## Films that contain silver: calculated mean nearest-neighbour distance, surface energy and maximum atomic spin moment

We collect here the mean nearest-neighbour distance, surface energy and maximum atomic spin moment of 7 films that contain silver. Each value was computed with PBE using the unnamed code.

```
crystal           crystal structure    film  mean nearest-neighbour distance (Å)  surface energy (J/m²)  max. spin moment of an atom (μB)
GaCoAgO3(100)                Pmn2_1   4.0 Å                                1.956                  0.394                              2.35
Co2CuAg(110)                   P4mm   7.6 Å                                2.449                  1.460                              1.83
CoAg(11-20)                    R-3m   5.4 Å                                2.464                  1.117                              1.89
Ni2AgAu(010)                   C2/m   6.9 Å                                2.552                  1.171                              0.65
TiAgGe(10-10)                 P-62m  17.5 Å                                2.618                  1.260                              0.59
CeZnAgAs2(11-20)               P3m1   6.5 Å                                2.619                  0.710                              1.01
CrAgTe2(11-20)                  R3m   4.1 Å                                2.665                  0.268                              3.07
```

The data show a tendency for the maximum atomic spin moment and the surface energy to move in opposite directions. A crystal with a larger maximum atomic spin moment mostly has a lower surface energy. One exception concerns Co2CuAg(110) and Ni2AgAu(010). Of the two, Co2CuAg(110) has the larger maximum atomic spin moment, at 1.83 μB compared with 0.65 μB. Its surface energy of 1.460 J/m² is nevertheless higher than the 1.171 J/m² found for Ni2AgAu(010). The maximum atomic spin moment ranges from 0.59 μB for TiAgGe(10-10) to 3.07 μB for CrAgTe2(11-20).